Density, lattice parameter a, lattice parameter b and density of states near the Fermi level for a set of crystals of space group Cmmm that contain carbon

Calculations with LAK in VASP have given us the density, lattice parameter a, lattice parameter b and density of states near the Fermi level of 10 crystals of space group Cmmm that contain carbon, which are set out in the table below.

| crystal | density (g/cm³) | a (Å) | b (Å) | DOS within 0.2 eV of the Fermi level (states/eV per atom) |
|---|---|---|---|---|
| V4CN3 | 5.969 | 5.876 | 8.319 | 0.7 |
| TiTa3C4 | 11.928 | 6.311 | 8.931 | 0.3 |
| Ta3AlC4 | 11.726 | 6.270 | 8.898 | 0.3 |
| Ta4CN3 | 14.510 | 6.319 | 8.920 | 0.3 |
| ZrNb3C4 | 7.199 | 6.489 | 9.175 | 0.3 |
| ZrTa3C4 | 12.042 | 6.433 | 9.102 | 0.3 |
| ZrTi3C4 | 5.268 | 6.316 | 8.930 | 0.1 |
| Nb4CN3 | 7.876 | 6.339 | 8.947 | 0.4 |
| Ta3NbC4 | 12.473 | 6.364 | 8.987 | 0.3 |
| ZrHf3C4 | 10.907 | 6.623 | 9.366 | 0.1 |

On the whole, crystals with a larger lattice parameter a also tend to have a larger lattice parameter b, although the trend is not without exceptions. This tendency does not hold everywhere. Ta4CN3 has a larger lattice parameter a than TiTa3C4 (6.319 Å against 6.311 Å), yet its lattice parameter b of 8.920 Å is smaller than the 8.931 Å of TiTa3C4.